For 17 crystals that contain titanium, the table gives the densities. These are calculated values, obtained with PBEsol in VASP 6.6.1. The mean atomic mass is fixed by the composition, so it is given here without any calculation.

```
crystal,structure,mean atomic mass (u),density (g/cm³)
Hf5TiC2N4,C2/m,85,12.5
TiVFe2,P4/mmm,53,7.4
TiMoN,R3m,53,7.3
TiNb3CN3,P4/mmm,48,7.6
Ti2GaB,P6_3/mmc,44,5.1
TiCrP,P-62m,44,5.8
HfTiGe2O8,Pmm2,42,6.2
TiSnO4,I4_1/a,38,6.0
TiS2,I-42d,37,2.6
Zr3Ti2O10,C2/m,35,5.7
Ti2S3O,Amm2,35,3.6
Ti4VN5,R-3m,31,5.7
TiGeO4,Pmma,31,4.6
Na2TiMoO6,P4/mmm,29,4.2
SrTi2B2O7,R32,26,2.8
Sc2TiAlO6,Fm-3m,26,4.3
TiSi3O8,C2,22,2.1
```

Of all the crystals in the table, Hf5TiC2N4 has the highest density, 12.5 g/cm³, and TiSi3O8 the lowest, 2.1 g/cm³. As a rule of thumb, a higher density goes with a higher mean atomic mass in this table, with some exceptions. Sc2TiAlO6 and TiS2 go against this. Although Sc2TiAlO6 has the higher density of the two (4.3 g/cm³ and 2.6 g/cm³), its mean atomic mass of 26 u is lower than the 37 u of TiS2. Density is mean atomic mass over volume per atom. In TiS2 the atoms are heavier than in Sc2TiAlO6, but they are also spread out more, 24.1 Å³ versus 10.2 Å³ per atom, and that is what makes TiS2 the less dense crystal. The 4 crystals that contain nitrogen have a mean density of 8.3 g/cm³, the others one of 4.6 g/cm³.

These calculations say nothing about whether each crystal can be made. Several are known only on paper.